### Mean nearest-neighbour distance, maximum zone-centre phonon frequency without LO shift and minimum optical phonon frequency across crystals that contain silicon

This table gives calculated mean nearest-neighbour distance, maximum zone-centre phonon frequency without LO shift and minimum optical phonon frequency for 10 crystals that contain silicon. The calculations used MACE-MPA-0 and were run in MACE.

| crystal | structure | mean nearest-neighbour distance (Å) | max. phonon at Γ, no LO shift (cm⁻¹) | min. optical phonon at Γ (cm⁻¹) |
|---|---|---|---|---|
| BaSiO3 | cubic perovskite | 2.081 | 481 | -198.9 |
| La2PtSiO6 | R-3 | 1.986 | 634 | -76.7 |
| Pd3PtSi3Ge | Pm | 2.460 | 326 | 62.9 |
| Ta2VSiC2 | I4mm | 2.192 | 573 | 68.7 |
| WSiGe | P3_212 | 2.604 | 327 | 104.6 |
| Si9C | I-4m2 | 2.251 | 535 | 109.4 |
| HfSi2GeO8 | Pm | 1.847 | 871 | 131.1 |
| NiPtSi | half-Heusler | 2.396 | 241 | 134.3 |
| SmMn2Si2 | I4/mmm | 2.515 | 341 | 142.2 |
| MgSiO3 | R-3 | 1.829 | 752 | 265.5 |

By minimum optical phonon frequency, MgSiO3 comes out on top with 265.5 cm⁻¹ and BaSiO3 at the bottom with -198.9 cm⁻¹. The minimum optical phonon frequency and the maximum zone-centre phonon frequency without LO shift show no clear relation in this table. The table lists imaginary frequencies as negative numbers. A structure with one of them is not stable in this form.